**Volume per atom and birefringence in a set of crystals that contain chlorine**

Here are 13 crystals that contain chlorine. For each one the table gives the volume per atom and birefringence. These are calculated values, from r2SCAN+D3(BJ)-ATM runs in the unnamed plane-wave code.

```
crystal   structure  volume per atom (Å³)  birefringence, extraordinary less ordinary index
Li4Cl3F       Pm-3m                14.579                                            0.0000
SrCl2      fluorite                28.126                                            0.0000
NaCl      rock salt                21.577                                            0.0000
KClO3           R3m                15.762                                           -0.1204
CaCl2          R-3m                27.478                                           -0.0665
CdCl2          R-3m                25.031                                           -0.1540
Li2ClF       P4/mmm                12.612                                           -0.0365
Li4ClF3       Pm-3m                10.376                                            0.0000
LiCl      rock salt                16.328                                            0.0000
ZnCl2          R-3m                21.246                                           -0.1789
LaCl3        P6_3/m                26.520                                            0.0779
MgCl2          R-3m                22.272                                           -0.0697
K2BrClO6        R3m                16.232                                           -0.1301
```

Do not look for a pattern between birefringence and volume per atom here. The table shows none. Of all the crystals here, LaCl3 has the highest birefringence: 0.0779. At the other end sits ZnCl2, with -0.1789.